# Calculated mean nearest-neighbour distance and density of crystals that contain platinum

The mean nearest-neighbour distance and density of 7 crystals that contain platinum appear in the table that follows. They come from calculations with r2SCAN+SOC, carried out in the unnamed code.

```
crystal            mean nearest-neighbour distance (Å)  density (g/cm³)
PtBi (NiAs type)                                2.8250           14.588
PtSb (NiAs type)                                2.7689           12.615
AlInPt6 (P4/mmm)                                2.7443           17.654
PtSn (NiAs type)                                2.7417           12.874
PtAs (NiAs type)                                2.6207           12.622
ThLaPt4Si4 (Cmmm)                               2.5999           11.606
ThPt2Si2 (Fmmm)                                 2.5942           12.573
```

- The density and the mean nearest-neighbour distance broadly rise together: the crystals with a higher density are, for the most part, those with a larger mean nearest-neighbour distance.
- Compare PtSn with PtSb. The density of PtSn is higher (12.874 g/cm³ against 12.615 g/cm³), while its mean nearest-neighbour distance is smaller (2.7417 Å against 2.7689 Å).
- Consider the crystals that differ only in one element taken from the same group: PtAs 12.622 g/cm³, PtSb 12.615 g/cm³, PtBi 14.588 g/cm³. The density goes up at some steps and down at others.